### A computational survey of substitution energy, change in volume per atom and distance to the site's neighbours in point defects in crystals that contain yttrium

Here I report calculated substitution energy, change in volume per atom and distance to the site's neighbours for 8 point defects in crystals that contain yttrium. All values come from PET-MAD-S 1.6 calculations carried out in UPET 0.3.1.

| crystal | crystal structure | defect | substitution energy (eV) | change in volume (%) | mean distance to neighbours (Å) |
|---|---|---|---|---|---|
| YCuAs2 | P4/nmm | Sn-doped, cell of 32 atoms | 1.8 | 1.328 | 2.587 |
| YC2 | I4/mmm | B-doped, cell of 24 atoms | 0.6 | 1.024 | 1.400 |
| NaYS2 | R-3m | Sr-doped, cell of 28 atoms | -1.3 | 0.827 | 2.932 |
| Y2AsBr3 | P4/mmm | Se-doped, cell of 24 atoms | -1.6 | 0.150 | 2.963 |
| YRh3B | Pm-3m | Hf-doped, cell of 35 atoms | -0.3 | -0.806 | 2.867 |
| YIr2 | cubic Laves | Hf-doped, cell of 24 atoms | 0.5 | -0.876 | 3.112 |
| Y2AgAuO4 | P-6m2 | Sn-doped, cell of 32 atoms | 6.1 | -1.284 | 2.111 |
| Y2Sc2AlN5 | R3m | Hf-doped, cell of 30 atoms | -1.0 | -1.311 | 2.228 |

Sorting the crystals by substitution energy reveals no clear pattern in the change in volume per atom. In terms of change in volume per atom, Sn-doped YCuAs2 (1.328 %) and Hf-doped Y2Sc2AlN5 (-1.311 %) mark the two ends of the set. Here the defects carry no charge, and atoms removed or added are exchanged with the pure elements.